What follows is a table of 10 crystals that contain strontium. The band gaps in it were calculated at the MS2 level with GPAW 26.7.0. Before these calculations, the structures had been relaxed with a different method, r2SCAN. Keep in mind that the mean atomic mass comes from the formula, not from the calculations.

```json
[
  {"crystal": "BaSrPb4", "structure": "P2_1/m", "band gap (eV)": 0.00, "mean atomic mass (u)": 175.6},
  {"crystal": "Sr2CuWO6", "structure": "Fm-3m", "band gap (eV)": 0.00, "mean atomic mass (u)": 51.9},
  {"crystal": "Sr2ZrPbO6", "structure": "Fm-3m", "band gap (eV)": 3.08, "mean atomic mass (u)": 57.0},
  {"crystal": "SrHfAl2O6", "structure": "I-42m", "band gap (eV)": 3.48, "mean atomic mass (u)": 41.6},
  {"crystal": "SrTi2PbO6", "structure": "P4/mmm", "band gap (eV)": 2.30, "mean atomic mass (u)": 48.7},
  {"crystal": "SrPt2BiP", "structure": "I4mm", "band gap (eV)": 0.00, "mean atomic mass (u)": 143.5},
  {"crystal": "SrPt6B2", "structure": "P6/mmm", "band gap (eV)": 0.00, "mean atomic mass (u)": 142.2},
  {"crystal": "SrZrAl2O6", "structure": "I-42m", "band gap (eV)": 3.08, "mean atomic mass (u)": 32.9},
  {"crystal": "SrTiAl2O6", "structure": "I-42m", "band gap (eV)": 1.73, "mean atomic mass (u)": 28.5},
  {"crystal": "SrAl2PbO6", "structure": "I-42m", "band gap (eV)": 0.23, "mean atomic mass (u)": 44.5}
]
```

As a rough rule, crystals with a higher mean atomic mass here tend to have a smaller band gap, though not in every case. Sr2ZrPbO6 and SrAl2PbO6 go against the trend. The mean atomic mass is higher for Sr2ZrPbO6 (57.0 u versus 44.5 u), but the band gap of Sr2ZrPbO6 (3.08 eV) is larger than that of SrAl2PbO6 (0.23 eV). Averaged over the 7 crystals that contain oxygen, the band gap comes to 1.99 eV, compared with 0.00 eV for the remaining ones. The band gap climbs step by step along SrTiAl2O6 1.73 eV, SrZrAl2O6 3.08 eV, SrHfAl2O6 3.48 eV, where only one element changes down a single group.